### Table: band gap and maximum atomic spin moment of crystals of space group Cm

For 10 crystals of space group Cm, we calculated the band gap and maximum atomic spin moment with r2SCAN+rVV10, using VASP 6.6.1. The results are collected in the following table. The atomic positions and cell shapes were relaxed with r2SCAN first. The mean atomic mass in the table is not a calculated result. It follows directly from the formula.

| crystal | mean atomic mass (u) | band gap (eV) | max. spin moment of an atom (μB) |
|---|---|---|---|
| TiVO4 | 27.1 | 0.55 | 1.03 |
| ZrTi2VO8 | 30.5 | 0.85 | 0.98 |
| Ti2NbVO8 | 30.6 | 0.51 | 1.73 |
| HfTi2VO8 | 37.8 | 0.87 | 0.99 |
| Ti2TaVO8 | 38.0 | 0.63 | 1.75 |
| Al4Co2Ni | 40.6 | 0.00 | 0.92 |
| Al4Co2Pt | 60.1 | 0.00 | 1.11 |
| CoNi2RhRu | 76.1 | 0.00 | 2.07 |
| Co2NiRhRu | 76.1 | 0.00 | 2.03 |
| Co3RhRu | 76.2 | 0.00 | 2.07 |

In most cases, the crystal with the higher mean atomic mass also has the larger maximum atomic spin moment. Al4Co2Ni and TiVO4 go against this tendency. With a mean atomic mass of 40.6 u, Al4Co2Ni is above TiVO4 (27.1 u), while the maximum atomic spin moment of Al4Co2Ni, 0.92 μB, is smaller than that of TiVO4, 1.03 μB. HfTi2VO8 has a mean atomic mass of 37.8 u and Ti2TaVO8 one of 38.0 u, nearly the same. The maximum atomic spin moment, however, comes out as 0.99 μB for HfTi2VO8 and 1.75 μB for Ti2TaVO8.